Below you'll find the band gap, density and lattice parameter a of 13 crystals of space group I-4 that contain sulfur. Everything was calculated in Quantum ESPRESSO 7.5 at the PBEsol level. Measured band gaps are usually larger than those calculated with PBEsol.

\begin{tabular}{lrrr}
\hline
crystal & band gap (eV) & density (g/cm³) & a (Å) \\
\hline
LiLaW2S8 & 0.864 & 4.620 & 6.14 \\
GaCu2BS4 & 1.804 & 4.385 & 5.09 \\
MgAg2SiS4 & 1.704 & 3.907 & 5.61 \\
ZnGa2S4 & 2.336 & 3.887 & 5.25 \\
BeSe4S & 0.000 & 4.718 & 5.14 \\
CdHgSnS4 & 0.903 & 5.390 & 5.56 \\
AlGaCu2S4 & 1.230 & 4.034 & 5.26 \\
GaInCu2S4 & 0.402 & 4.696 & 5.37 \\
ZnIn2S4 & 1.507 & 4.301 & 5.43 \\
ZrSnS4 & 1.351 & 3.358 & 5.65 \\
BeTe4S & 0.000 & 5.686 & 5.53 \\
AlGaAg2S4 & 1.375 & 4.394 & 5.64 \\
ScZnCdCuS4 & 1.668 & 4.101 & 5.50 \\
\hline
\end{tabular}

Between lattice parameter a and band gap there's no clear relation in this table. Of all the crystals listed, LiLaW2S8 comes out with the largest lattice parameter a, 6.14 Å, while GaCu2BS4 has the smallest, 5.09 Å.